### Crystals that contain oxygen: volume per atom and density

Calculated values of volume per atom and density follow for 13 crystals that contain oxygen. Method: CHGNet 0.3.0. Program: the chgnet package. The calculations do not give the mean atomic mass. The formula fixes it.

```
crystal	structure	mean atomic mass (u)	volume per atom (Å³)	density (g/cm³)
CoCu3Pt4O8	R-3m	72.4	11.293	10.6
Ba2TaBiO6	R-3	76.1	16.296	7.8
Y2BiSbO7	Imma	56.4	14.124	6.6
AlAgO2	R-3m	41.7	10.904	6.4
LaNd3Zr4O14	R-3m	52.8	14.392	6.1
W3MoO12	Im-3m	52.5	14.375	6.1
BaSnO3	I4/m	60.8	17.917	5.6
Ta3NbO10	Amm2	56.8	18.007	5.2
Si3SnO8	P2/m	27.6	9.042	5.1
LaBO3	P2_1/m	39.5	13.120	5.0
Al2CoO4	spinel	25.3	9.798	4.3
V2O5	C2/c	26.0	10.736	4.0
Mg2As2O7	C2/m	28.2	12.324	3.8
```

The trend is positive. Crystals whose volume per atom is larger usually show a higher mean atomic mass. LaNd3Zr4O14 and CoCu3Pt4O8 go against this. LaNd3Zr4O14 has the larger volume per atom (14.392 Å³ against 11.293 Å³), yet its mean atomic mass is lower: 52.8 u against 72.4 u. The volume per atom ranges from 9.042 Å³ for Si3SnO8 to 18.007 Å³ for Ta3NbO10.